This brief covers 12 crystals of space group R3m. The transverse speed of sound, longitudinal speed of sound and volume per atom in the table come from my PET-OMat-S calculations in UPET 0.3.1.

| crystal | transverse speed of sound (km/s) | longitudinal speed of sound (km/s) | volume per atom (Å³) |
|---|---|---|---|
| Al2GaB2N5 | 5.27 | 9.7 | 9.010 |
| YSc2Al2N5 | 5.07 | 8.8 | 10.909 |
| NbSiC2 | 4.04 | 7.7 | 12.471 |
| Ti4Co7Si3Ge3 | 3.93 | 6.8 | 12.782 |
| Al3GaSb3P | 2.74 | 4.8 | 27.615 |
| HfNbW2C3 | 2.68 | 5.5 | 12.383 |
| Co2Cu2Pt | 2.56 | 4.9 | 12.513 |
| BeHgS2 | 2.22 | 4.2 | 20.061 |
| PtGeTeS | 1.70 | 3.5 | 20.654 |
| MnCd4Te4Se | 1.59 | 3.2 | 34.132 |
| Rb4MoSeS3 | 1.46 | 2.6 | 35.406 |
| In2Au2SnSb | 0.83 | 2.8 | 25.852 |

As a rule, the longitudinal speed of sound is lower where the volume per atom is larger, with some exceptions. Compare Al3GaSb3P with PtGeTeS: Al3GaSb3P has the larger volume per atom (27.615 Å³ versus 20.654 Å³), but a longitudinal speed of sound (4.8 km/s) that is higher than that of PtGeTeS (3.5 km/s). Rb4MoSeS3 has the largest volume per atom here (35.406 Å³), while Al2GaB2N5 has the smallest (9.010 Å³).